Films with (10-10) faces compared by electron affinity, ionisation energy and minimum direct gap

Using PBE in VASP, we computed the electron affinity, ionisation energy and minimum direct gap of 10 films with (10-10) faces. The table summarizes what came out. Keep in mind that the geometries come from an earlier relaxation with PBEsol.

```
crystal,crystal structure,film,electron affinity (eV),ionisation energy (eV),minimum direct gap (eV)
HgTe(10-10),wurtzite,12.0 Å,4.415,4.815,0.40
ZnS(10-10),wurtzite,13.1 Å,3.604,5.937,2.33
LiBr(10-10),wurtzite,14.3 Å,2.117,7.062,4.95
ZrSiC2(10-10),P6_3mc,14.3 Å,2.993,3.196,0.34
GaAs(10-10),wurtzite,13.8 Å,4.015,4.841,0.83
MgZnCdTe3(10-10),P6_3mc,11.6 Å,3.679,5.289,1.61
SiO2(10-10),P3_121,10.0 Å,3.953,7.811,3.86
ScGaN2(10-10),R-3m,5.4 Å,2.597,3.491,0.89
CdS(10-10),wurtzite,7.2 Å,4.221,5.889,1.67
CdSe(10-10),wurtzite,11.2 Å,4.430,5.636,1.21
```

The table shows a positive tendency between ionisation energy and minimum direct gap. A higher ionisation energy mostly comes with a larger minimum direct gap. A counterexample: HgTe(10-10) (ionisation energy 4.815 eV, minimum direct gap 0.40 eV) and ScGaN2(10-10) (ionisation energy 3.491 eV, minimum direct gap 0.89 eV). The ionisation energy of HgTe(10-10) is higher, yet its minimum direct gap is smaller.